**Crystals that contain magnesium compared by band gaps**

Using VASP and AM05, I worked out the band gaps of 16 crystals that contain magnesium. The results are gathered in the table. The atomic positions and cells had been relaxed with PBEsol before I ran these calculations. No calculation lies behind the mean atomic mass. The formula fixes it.

```
crystal     structure  band gap (eV)  mean atomic mass (u)
MgGeAsP           R3m           0.00                    51
MgCuAg           Imma           0.00                    65
Mg2CdSnS4      P4/mmm           0.00                    51
CaMgMo2Se8        I-4           0.00                    74
Mg2CdSnO4      P4/mmm           0.00                    43
MgZnGa2Ge2       P3m1           0.00                    62
SrMgInAg       I4/mmm           0.00                    84
MgZnHgTe3          Cm           0.68                   112
MgGePN           P3m1           1.37                    35
MgCd2Se2S      Cmc2_1           1.49                    73
MgZnGeO4         Imma           1.92                    32
Mg3SeO6           R-3           2.61                    25
MgZnO2           R-3m           2.62                    30
Mg6TeSeO12        R-3           2.70                    27
Mg3TeO6           R-3           3.15                    30
Mg3ZnO4          R-3m           3.33                    25
```

Averaging the band gap gives 2.33 eV for the 7 crystals that contain oxygen and 0.39 eV for all the others. As a rule of thumb, the band gap and the mean atomic mass pull in opposite directions here: where the band gap is larger, the mean atomic mass tends to be lower. The tendency does not hold for MgCd2Se2S compared with Mg2CdSnO4. Although the band gap of MgCd2Se2S is larger (1.49 eV against 0.00 eV), its mean atomic mass, 73 u, is higher than the 43 u of Mg2CdSnO4.

Band gaps calculated with AM05 are usually smaller than measured ones.